Density and volume per atom for crystals that contain tungsten

We calculated the density and volume per atom of 16 crystals that contain tungsten at the PBE level with VASP 6.6.1. The values are listed in the table below. The mean atomic mass listed in the table is not a calculated quantity but follows directly from the chemical formula.

```
crystal	structure	density (g/cm³)	mean atomic mass (u)	volume per atom (Å³)
W3Mo	Fm-3m	16.7	161.9	16.09
CuW2	Imma	15.4	143.7	15.50
TiW3	Cu3Au type	15.1	149.8	16.52
TiW3	P-6m2	15.0	149.8	16.63
W2Se	P4/nmm	13.1	148.9	18.86
Co2W	P-3m1	12.9	100.6	12.90
W4P3	Pm-3m	12.2	118.3	16.09
TiW3Te	Pm-3m	10.6	145.4	22.75
MgW	WC type	9.9	104.1	17.40
KNb2W2	P4mm	9.7	118.5	20.23
Ti2W	P6_3/mmc	9.2	93.2	16.80
WS2	P4/nmm	8.4	82.7	16.33
PtWS4	P4/mmm	8.3	84.5	17.01
WTe4	Pm-3m	7.7	138.8	29.92
WSi5	F-43m	6.4	54.0	14.05
Al6W	Fmm2	4.6	49.4	17.92
```

On the whole, the mean atomic mass tends to be higher where the density is higher. A comparison of Co2W and WTe4 runs against this tendency. Co2W has the higher density of the two (12.9 g/cm³ against 7.7 g/cm³), while its mean atomic mass (100.6 u) is lower than that of WTe4 (138.8 u).

WTe4 has heavier atoms than Co2W but is nonetheless less dense. The explanation lies in the volume per atom, 29.92 Å³ against 12.90 Å³, as density is obtained by dividing the mean atomic mass by this volume. Across the table, the density is highest for W3Mo (16.7 g/cm³) and lowest for Al6W (4.6 g/cm³). W2Se (13.1 g/cm³) and Co2W (12.9 g/cm³) differ little in density. Their mean atomic masses, 148.9 u and 100.6 u, are however clearly distinct.